Phosphorus-doped crystals: maximum atomic spin moment and gap between filled and empty levels

We calculated maximum atomic spin moment and gap between filled and empty levels for 15 phosphorus-doped crystals. The runs used r2SCAN+D3(BJ) in the unnamed code. Results are in the table.

```
crystal   crystal structure                     defect  max. spin moment of an atom (μB)  gap between filled and empty levels (eV)
KNaSe          half-Heusler  P-doped, cell of 24 atoms                               0.6                                       0.0
TaBiO4                  P-1  P-doped, cell of 24 atoms                               0.5                                       1.1
In2O3                  R-3c  P-doped, cell of 30 atoms                               0.5                                       0.2
CaSnO3                  R-3  P-doped, cell of 40 atoms                               0.5                                       1.2
Bi2SeO2              I4/mmm  P-doped, cell of 25 atoms                               0.5                                       0.0
Al4Bi2O9               Pbam  P-doped, cell of 30 atoms                               0.4                                       0.0
MgAl2O4                Cmcm  P-doped, cell of 70 atoms                               0.4                                       1.7
Li2O           antifluorite  P-doped, cell of 48 atoms                               0.4                                       0.0
SnSeS                  P2/m  P-doped, cell of 24 atoms                               0.4                                       0.3
MgTa2O6              Pmn2_1  P-doped, cell of 36 atoms                               0.4                                       1.0
Al2O3                  R-3c  P-doped, cell of 40 atoms                               0.3                                       1.5
HgO                    Pnma  P-doped, cell of 32 atoms                               0.3                                       0.6
InGaZnO4                R3m  P-doped, cell of 28 atoms                               0.3                                       0.0
GaAgO2               Pna2_1  P-doped, cell of 32 atoms                               0.2                                       0.3
In2SeS               P6_3mc  P-doped, cell of 32 atoms                               0.2                                       0.0
```

There is no clear trend between the gap between filled and empty levels and the maximum atomic spin moment here.